### Lattice parameter a and density for a set of crystals with the fcc structure

Here you find 12 crystals with the fcc structure. For each of them, the lattice parameter a and density were calculated with PBEsol+D3(BJ) in VASP, and the table shows the results.

| crystal | a (Å) | density (g/cm³) |
|---|---|---|
| Li | 4.18 | 0.63 |
| Rb | 6.85 | 1.77 |
| S | 3.86 | 3.71 |
| Zn | 3.78 | 8.05 |
| Nb | 4.11 | 8.88 |
| Cu | 3.51 | 9.72 |
| Ag | 3.99 | 11.26 |
| Pb | 4.85 | 12.07 |
| Pd | 3.83 | 12.60 |
| Hf | 4.36 | 14.31 |
| Au | 4.04 | 19.89 |
| Pt | 3.88 | 22.17 |

In this table, the lattice parameter a and the density show no clear relation. Ag (lattice parameter a 3.99 Å, density 11.26 g/cm³) and Au (lattice parameter a 4.04 Å, density 19.89 g/cm³) show that two crystals with nearly equal lattice parameter a can differ clearly in density.